Calculated volume per atom and density of crystals of space group Cm

The table below gives the volume per atom and density of 11 crystals of space group Cm, which I calculated with LDA in CP2K 2026.2. Note on the table: the mean atomic mass is taken from the formula and is not a calculated quantity.

```
crystal         mean atomic mass (u)  volume per atom (Å³)  density (g/cm³)
Al2GaCd3Bi3Te3                122.55                 32.02             6.35
ScSb3Te5Se                    112.72                 29.66             6.31
Sc3BiTe5Se                    106.08                 28.44             6.19
AlGa4InSb6                     95.94                 28.84             5.52
Mg3Cd3Te5Se                    93.93                 32.20             4.84
Zn2TeS                         72.60                 22.79             5.29
Ga4As3P                        66.83                 21.54             5.15
Al2In3As3N2                    65.12                 19.26             5.61
In5BP6                         64.23                 22.02             4.84
Ga7As2P3N2                     54.20                 17.52             5.14
Al4As3P                        45.46                 21.72             3.48
```

On the whole, the volume per atom rises with the mean atomic mass, though not for every pair. ScSb3Te5Se and Mg3Cd3Te5Se go against this: ScSb3Te5Se has the higher mean atomic mass of the two (112.72 u against 93.93 u), yet its volume per atom is smaller (29.66 Å³ against 32.20 Å³).

I see the same kind of exception when comparing Ga4As3P with In5BP6. The mean atomic mass of Ga4As3P is higher, 66.83 u against 64.23 u, yet the volume per atom of Ga4As3P is smaller, 21.54 Å³ against 22.02 Å³ for In5BP6. Taking only the 4 crystals that contain arsenic, the mean volume per atom is 20.01 Å³, compared with 28.00 Å³ for all other entries. I find the largest value of volume per atom for Mg3Cd3Te5Se, 32.20 Å³, and the smallest for Ga7As2P3N2, 17.52 Å³.